### Calculated Young's modulus, elastic constant C13 and elastic constant C33 for crystals that contain phosphorus

Calculations with MACE-MPA-0 in MACE 0.3.16 were carried out for 9 crystals that contain phosphorus. The table lists the resulting Young's modulus, elastic constant C13 and elastic constant C33.

| crystal | structure | Young's modulus (GPa) | C13 (GPa) | C33 (GPa) |
|---|---|---|---|---|
| Mg2PBr | R-3m | 49 | 21.67 | 83.8 |
| BaZn2AsP | P3m1 | 75 | 38.84 | 102.1 |
| NiSn3P4 | I-42m | 43 | 60.46 | 79.1 |
| Al4As2PN | R3m | 73 | 61.58 | 199.1 |
| Y2PTe2O | P-3m1 | 86 | 65.56 | 124.2 |
| InAg5PO6 | P312 | 104 | 88.07 | 220.3 |
| AlB2PN2 | I-4m2 | 228 | 120.07 | 236.8 |
| ZrHf4PC4 | R3m | 364 | 146.30 | 373.5 |
| VMoP2 | P-6m2 | 154 | 154.87 | 147.5 |

The Young's modulus ranged from 43 GPa for NiSn3P4 to 364 GPa for ZrHf4PC4. Crystals with a higher Young's modulus generally had a higher elastic constant C33 as well. Against the tendency, Y2PTe2O shows a higher Young's modulus than Al4As2PN (86 GPa vs. 73 GPa), while its elastic constant C33 is lower (124.2 GPa vs. 199.1 GPa).

It was not determined here whether each crystal could actually be produced. Some existed only as calculated structures.